In the following table I have gathered the band gaps of 7 crystals of space group I-42d, which were obtained from PBEsol calculations carried out in GPAW with local orbitals. While the other values come from the calculations, the mean atomic mass is fixed by the formula of each crystal.

```
crystal  band gap (eV)  mean atomic mass (u)
CuBO2            0.735                    27
SiS2             3.131                    31
CuBS2            1.807                    35
CuBSe2           1.563                    58
WSiC2            0.000                    59
CuInS2           0.000                    61
GaAgSe2          0.239                    84
```

Crystals with a larger band gap tend to have a lower mean atomic mass, although this is a general tendency and not a strict rule. CuBS2 does not follow this trend, however: its band gap is larger than that of CuBO2 (1.807 eV against 0.735 eV), yet its mean atomic mass, 35 u, is higher than the 27 u of CuBO2. Among the 3 crystals that contain sulfur, the band gap averages 1.646 eV, whereas the other crystals average 0.634 eV. Moving down the group in CuBO2 0.735 eV, CuBS2 1.807 eV, CuBSe2 1.563 eV, where only one element is varied, the band gap does not follow a consistent direction.